Crystals that contain gallium: transverse speed of sound and elastic constant C33

The table below lists transverse speed of sound and elastic constant C33 for 10 crystals that contain gallium. All values were calculated with PET-MAD-S 1.6 in UPET.

```
crystal     structure  transverse speed of sound (km/s)  C33 (GPa)
Cs2LiGaH6       P-3m1                              1.82       64.7
Sc3GaN4        I4/mmm                              5.43      375.8
AlGa2As2N       I-4m2                              3.23      141.4
Ga2CuSbS2       I-4m2                              2.57       86.3
Al2Ga3InN6       P31m                              4.40      355.2
ScAlGaN3         I4mm                              5.55      372.1
GaCuSe2         P-4m2                              2.27       91.8
Ga2Mo        P6_3/mmc                              2.54      263.6
LiGa2          P6/mmm                              2.36       52.1
Ga2In2N3F3         R3                              2.85      108.4
```

Crystals with a higher transverse speed of sound mostly have a higher elastic constant C33 as well. It is a tendency, not a strict rule. Against this, Ga2In2N3F3 has a higher transverse speed of sound than Ga2Mo (2.85 km/s against 2.54 km/s). Its elastic constant C33, 108.4 GPa, is lower than that of Ga2Mo, 263.6 GPa. Split the table by whether the crystals contain nitrogen. The 5 that do average 4.29 km/s in transverse speed of sound, the others 2.31 km/s.